### Computed band gap and electron affinity of selected films that contain gallium

Listed here are 8 films that contain gallium together with their band gap and electron affinity, each obtained from a PBEsol calculation in GPAW. The calculations start from structures that had been relaxed beforehand with LDA.

| crystal | crystal structure | film | band gap (eV) | electron affinity (eV) |
|---|---|---|---|---|
| GaAlP2(11-20) | P3m1 | 11.5 Å | 1.5 | 4.10 |
| GaInAsN(11-20) | R3m | 3.6 Å | 1.6 | 3.58 |
| Ga3AlAs4(010) | Cm | 6.0 Å | 0.9 | 4.45 |
| Ga2AsP(11-20) | R3m | 7.8 Å | 1.0 | 4.17 |
| GaTlSe2(100) | I4/mcm | 11.7 Å | 0.5 | 4.84 |
| GaInSb2(100) | Pmn2_1 | 8.8 Å | 1.0 | 3.84 |
| LiGaO2(11-20) | R-3m | 8.7 Å | 2.8 | 3.16 |
| Al2GaP3(11-20) | P3m1 | 3.8 Å | 2.1 | 3.70 |

Where the electron affinity is larger, the band gap is mostly smaller. Not every pair follows the pattern. For GaAlP2(11-20) and GaInSb2(100), the electron affinities are 4.10 eV and 3.84 eV, so GaAlP2(11-20) has the larger electron affinity, yet the band gaps are 1.5 eV and 1.0 eV, and the band gap of GaAlP2(11-20) is the larger one.